For 10 crystals of space group P4/mmm, the elastic constant C33, degree of spin polarisation near the Fermi level and elastic constant C13 were calculated with PBEsol using VASP. The results are tabulated below.

```
crystal    C33 (GPa)  degree of spin polarisation (%)  C13 (GPa)
MnHg           93.82                             62.7      84.16
TaCrC2        629.33                             46.5     101.88
Mn6ZnGeC2     347.22                             42.6      86.96
Mn2Al3Co      162.59                             28.4     118.96
CrMoC2        717.36                             27.7     134.72
Ti2Al5Co      212.58                             22.7      83.71
Al3Co2Ir      353.92                             17.8     141.65
Sc2GaCo       121.68                             11.7      82.81
MnAl2         307.10                              5.4      46.17
MgTiPt2       249.64                              0.3     116.95
```

The highest degree of spin polarisation near the Fermi level in the table belonged to MnHg (62.7 %), the lowest to MgTiPt2 (0.3 %). The degree of spin polarisation near the Fermi level and the elastic constant C13 showed no evident connection across these crystals.